This table gives calculated minimum direct gaps for 11 crystals that contain oxygen. The calculations used G0W0@PBE and were run in VASP 6.6.1. The structures come from an earlier relaxation with r2SCAN. The mean atomic mass comes straight from the formula, not from the calculations. A calculation like this says nothing about whether each crystal can be made. A few of them are known only on paper.

| crystal | structure | mean atomic mass (u) | minimum direct gap (eV) |
|---|---|---|---|
| Ti2AlCuO6 | R3 | 28.23 | 1.9 |
| Nb2O5 | I4/mmm | 37.97 | 2.2 |
| ZrSn2PbO6 | Fm-3m | 63.18 | 2.2 |
| NbO2F | P4/mmm | 35.98 | 3.3 |
| Ba2TiSnO6 | P4/mmm | 53.72 | 3.5 |
| ZnGeO3 | R-3 | 37.20 | 4.5 |
| SiGe3O8 | P2/m | 31.16 | 4.6 |
| HfO2 | fluorite | 70.16 | 5.2 |
| LaYO3 | P3m1 | 55.16 | 6.1 |
| SnSiO4 | F-43m | 35.13 | 6.2 |
| Na2SiO3 | Cmc2_1 | 20.34 | 7.2 |

Sorting by minimum direct gap leaves the mean atomic mass scattered without a visible pattern. LaYO3 and SnSiO4 have nearly the same minimum direct gap (6.1 eV and 6.2 eV) but clearly different mean atomic mass (55.16 u and 35.13 u). By minimum direct gap, Na2SiO3 comes out on top with 7.2 eV and Ti2AlCuO6 at the bottom with 1.9 eV. The 3 crystals that contain silicon have a mean minimum direct gap of 6.0 eV, the rest one of 3.6 eV.